**Computed values: substitution energy and maximum atomic spin moment of point defects in crystals that contain iron**

The table covers 9 point defects in crystals that contain iron. Its columns give the substitution energy and maximum atomic spin moment, computed with PBE in Quantum ESPRESSO.

```
crystal	crystal structure	defect	substitution energy (eV)	max. spin moment of an atom (μB)
ZrFe2PbO6	R3	Ca-doped, cell of 40 atoms	-4.40	3.569
Fe	I4/mmm	Al-doped, cell of 32 atoms	-0.65	1.701
FeCo	R-3m	Rh-doped, cell of 32 atoms	-0.12	2.571
Sr2LaFeO6	R-3	Ba-doped, cell of 30 atoms	0.06	2.360
FeCu2SnS4	Fmm2	Ge-doped, cell of 32 atoms	0.10	3.022
Li2Fe2AsP	P4mm	Se-doped, cell of 24 atoms	0.48	0.034
GaFe3O6	R3	Ge-doped, cell of 40 atoms	0.64	3.538
AlFeBi2O6	R3	Pb-doped, cell of 30 atoms	0.93	3.696
SrFeCO2	P4/mmm	Ni-doped, cell of 30 atoms	1.26	1.887
```

Of all the crystals here, Pb-doped AlFeBi2O6 has the largest maximum atomic spin moment: 3.696 μB. At the other end sits Se-doped Li2Fe2AsP, with 0.034 μB. Do not look for a pattern between substitution energy and maximum atomic spin moment here. The table shows none. For the 5 crystals that contain oxygen, the maximum atomic spin moment averages 3.010 μB. For all the others it averages 1.832 μB. We treat neutral defects only. Their energies refer to exchange of atoms with the pure elements.